Table of densities of states near the Fermi level for crystals that contain potassium

Table lists 12 crystals that contain potassium with densities of states near the Fermi level, calculated with PBE in Quantum ESPRESSO. Geometry from a prior relaxation with PBEsol. Note on mean atomic mass: derived from the formula only.

```
crystal            structure  DOS within 0.2 eV of the Fermi level (states/eV per atom)  mean atomic mass (u)
KScRu2O6              P4/mmm                                                       0.56                  38.2
KInCu2O4                Amm2                                                       0.35                  43.1
KLaZrNbO6              F-43m                                                       0.27                  45.8
KLaRu2O6              P4/mmm                                                       0.67                  47.6
KRu2BiO6              P4/mmm                                                       0.51                  54.6
KLaZrBiO6              F-43m                                                       0.22                  57.4
KVSe2                   C2/c                                                       0.60                  62.0
KLaHfBiO6              F-43m                                                       0.22                  66.1
K2OsBr3Cl3              Fmm2                                                       0.53                  68.3
KHgCl3      cubic perovskite                                                       0.09                  69.2
K2AgWBr6               Fm-3m                                                       1.19                  84.9
K2AgWI6                Fm-3m                                                       1.08                 113.1
```

Mean atomic mass versus density of states near the Fermi level: no discernible pattern. 7 crystals contain oxygen. Their mean density of states near the Fermi level is 0.40 states/eV per atom, against 0.70 states/eV per atom for the rest. Range of density of states near the Fermi level: from 0.09 states/eV per atom for KHgCl3 to 1.19 states/eV per atom for K2AgWBr6. Not all of these crystals are necessarily makeable. This type of calculation does not decide that, and some exist only on paper.